The table lists the elastic constant C33, elastic constant C13 and Young's modulus of 18 crystals that contain gallium, calculated with MACE-MPA-0 in MACE 0.3.16. Whether each crystal can actually be made is not settled by these calculations. Some are known only on paper.

```
crystal     structure  C33 (GPa)  C13 (GPa)  Young's modulus (GPa)
Li4ZnGaAg2        R3m      94.53      17.00                   53.6
NaSrGa6        P4/mmm      51.11      27.91                   46.5
Al4GaSb5          R3m      97.68      30.38                   65.5
Ga2In5As7         R3m      98.40      31.24                   57.8
AlGaBi2O6          R3     188.50      37.72                  127.7
AlGa2As3         P3m1     132.73      38.73                   88.1
Sc2GaInSe6         R3      77.14      40.21                   48.7
Sc2Zr2GaIn      P-6m2     188.28      41.46                  113.5
Ga4InSbP4         R3m     129.18      42.34                   84.5
Al2Ga4As5N       P3m1     134.16      46.05                   73.1
GaInAg2S4       I-42m      76.20      47.04                   49.3
AlGa7P6N2         R3m     173.85      51.96                  111.9
Ga2AsN           P3m1     153.04      53.07                   86.4
Sc2AlGa3N6       P31m     241.16      86.37                  175.2
AlGa3Au4O8      P-3m1     376.74      88.70                  142.6
Ti6AlGaC2      P4/mmm     283.64      96.21                  224.3
GaIn4N5          R-3m     330.75      99.55                  225.7
LaGa2BiO6       P-3m1     227.65     132.40                  122.9
```

In most cases, the Young's modulus is higher where the elastic constant C33 is higher. AlGa3Au4O8 runs against this: its elastic constant C33 is higher than that of Ti6AlGaC2 (376.74 GPa against 283.64 GPa), yet its Young's modulus is lower (142.6 GPa against 224.3 GPa). NaSrGa6 sits at the bottom in Young's modulus with 46.5 GPa. GaIn4N5 sits at the top with 225.7 GPa.